### Results of a calculation of defect formation energy and outward shift of the neighbours for point defects in crystals that contain aluminium

Collected here are the defect formation energy and outward shift of the neighbours of 11 point defects in crystals that contain aluminium. None of the values is taken from experiment, since each was obtained in a MACE-MPA-0+D3(BJ) calculation with MACE 0.3.16.

```
crystal    crystal structure                                                                                defect  defect formation energy (eV)  mean outward shift of neighbours (Å)
Sc2AlGaO6                 R3                                                          Al vacancy, cell of 39 atoms                         11.90                                   0.2
Al2O3                   C2/m                                            Al vacancy (6-fold site), cell of 29 atoms                          4.91                                   0.2
ScAlO3                  C2/m                                                          Al vacancy, cell of 29 atoms                         11.43                                   0.2
AlGa2InO6                 R3                                            Ga vacancy (site 2 of 2), cell of 39 atoms                          8.61                                   0.2
Y2Sc2AlN5                R3m                                             Y vacancy (site 2 of 2), cell of 29 atoms                          7.03                                   0.1
Ba2NbAlO6             P4/mmm                                   O vacancy (next to 1 Al and 1 Nb), cell of 29 atoms                          4.99                                   0.1
Li4TaAlO6               Amm2                                            Li vacancy (5-fold site), cell of 35 atoms                          3.93                                   0.1
AlB3P2N2                  Cm                                             P vacancy (3-fold site), cell of 31 atoms                          0.89                                  -0.1
AlGaIn2P4                I-4                                            In vacancy (site 1 of 2), cell of 31 atoms                          2.86                                  -0.2
AlGa2SbP2               Imm2  P vacancy (next to 4 Ga), −2.25% biaxial strain in the (001) plane, cell of 29 atoms                          2.49                                  -0.5
Al4Se3S                 P3m1                                            Al vacancy (site 2 of 4), cell of 31 atoms                          2.08                                  -0.6
```

- The defect formation energy and the outward shift of the neighbours broadly rise together: crystals whose defect formation energy is higher usually also have a larger outward shift of the neighbours.
- One pair that departs from this trend is the Y vacancy in Y2Sc2AlN5 and the Al vacancy in Al2O3. Although the defect formation energy of the Y vacancy in Y2Sc2AlN5 is higher (7.03 eV compared with 4.91 eV), its outward shift of the neighbours of 0.1 Å is smaller than the 0.2 Å found for the Al vacancy in Al2O3.
- A second departure from this tendency appears for the P vacancy in AlGa2SbP2 and the P vacancy in AlB3P2N2: although the P vacancy in AlGa2SbP2 has the higher defect formation energy (2.49 eV against 0.89 eV), its outward shift of the neighbours of -0.5 Å is smaller than the -0.1 Å found for the P vacancy in AlB3P2N2.

The defect energies are for neutral defects, with atoms exchanged against the pure elements.